The numbers below are calculated, not measured: minimum direct gap and effective hole mass for 7 sheets that contain selenium, obtained with PBE+D4 in CP2K.

| crystal | form | minimum direct gap (eV) | hole mass (mₑ) |
|---|---|---|---|
| Ga2TeSe | 3 layers | 0.900 | 1.246 |
| InBi2SbSe6 | single layer | 1.156 | 0.840 |
| Bi2TeSe2 | single layer | 1.277 | 0.389 |
| Bi2Te2Se | 2 layers | 0.604 | 0.284 |
| In4TeSe2S | single layer | 1.277 | 0.249 |
| Al4TeSe2S | single layer | 1.547 | 0.239 |
| Ga4TeSe2S | single layer | 1.397 | 0.209 |

Looking down the columns, crystals with a larger minimum direct gap usually show a smaller effective hole mass. Compare InBi2SbSe6 with Bi2Te2Se. Although InBi2SbSe6 has the larger minimum direct gap, 1.156 eV against 0.604 eV, its effective hole mass of 0.840 mₑ is larger than that of Bi2Te2Se, 0.284 mₑ.